**Crystals of the Cu3Au type that contain ruthenium: computed bulk modulus and lattice parameter a**

Below are the bulk modulus and lattice parameter a of 9 crystals of the Cu3Au type that contain ruthenium. These were computed, not measured. We used PBEsol as run in the unnamed plane-wave code.

```
crystal	bulk modulus (GPa)	a (Å)
RhRu3	332	3.77
Ru3Mo	327	3.81
PdRu3	309	3.79
Rh3Ru	309	3.78
VRu3	306	3.76
CuRu3	284	3.74
AgRu3	264	3.84
ZrRu3	249	3.91
Cu3Ru	203	3.63
```

RhRu3 had the highest bulk modulus in the table, 332 GPa. Cu3Ru had the lowest, 203 GPa. In these crystals, the bulk modulus did not follow the lattice parameter a in any clear way.